## Calculated maximum zone-centre phonon frequency without LO shift and elastic constant C44 for crystals that contain nitrogen

The values in the following table, the maximum zone-centre phonon frequency without LO shift and elastic constant C44 of 10 crystals that contain nitrogen, were obtained from SevenNet-0 calculations in SevenNet.

| crystal | structure | max. phonon at Γ, no LO shift (cm⁻¹) | C44 (GPa) |
|---|---|---|---|
| MgZnNF | P-6m2 | 415 | 47 |
| Ta2VCN2 | P3m1 | 591 | 50 |
| TiN | rock salt | 491 | 95 |
| AlB3As2N2 | P3m1 | 931 | 9 |
| TaCrN2 | P4/mmm | 450 | 24 |
| Ta2NbN3 | P3 | 615 | 104 |
| TaNb3N4 | P-6m2 | 558 | 139 |
| Ti4CrN5 | R-3m | 567 | 84 |
| Hf2TeN2 | P-3m1 | 502 | 56 |
| Ge3Sn3N8 | P-6 | 780 | 42 |

Of the crystals in the table, AlB3As2N2 has the highest maximum zone-centre phonon frequency without LO shift, at 931 cm⁻¹, while MgZnNF has the lowest, at 415 cm⁻¹. In this table, the elastic constant C44 and the maximum zone-centre phonon frequency without LO shift show no clear relation to each other. Whether each of these crystals can be made is not something these calculations can decide, and some of them have so far existed only on paper.